The table lists the density and volume per atom of 13 crystals that contain selenium, calculated with PBE in VASP 6.6.1.

| crystal | structure | density (g/cm³) | volume per atom (Å³) |
|---|---|---|---|
| MgCd3Se4 | Pm-3m | 5.89 | 23.9 |
| Na4SeS | P4/mmm | 2.23 | 25.2 |
| BeSe5 | R-3m | 5.27 | 21.2 |
| BSe | I4/mcm | 4.50 | 16.6 |
| PtSe2 | P-1 | 7.40 | 26.4 |
| BSe | P2_1/c | 4.76 | 15.7 |
| ZnCd3Se2S2 | Pmn2_1 | 4.93 | 26.3 |
| Be4TeSe3 | Pm-3m | 5.01 | 16.6 |
| Sb2Se | cubic Laves | 6.58 | 27.1 |
| Mg7Se | P-3m1 | 2.14 | 24.1 |
| SbSe3 | Cu3Au type | 6.68 | 22.3 |
| GaAsSe3 | R3m | 5.46 | 23.2 |
| HfIn2Se5 | P4/mmm | 7.39 | 22.6 |

Of all entries, Sb2Se has the largest volume per atom (27.1 Å³) and BSe (P2_1/c) the smallest volume per atom (15.7 Å³). Knowing the density of a crystal in this table tells little about its volume per atom. The relation used here is density = 1.6605 × mean atomic mass / volume per atom, with mass in u, volume in Å³ and density in g/cm³. Similar densities do not guarantee similar volumes per atom: ZnCd3Se2S2 has 4.93 g/cm³ and 26.3 Å³, Be4TeSe3 has 5.01 g/cm³ and 16.6 Å³.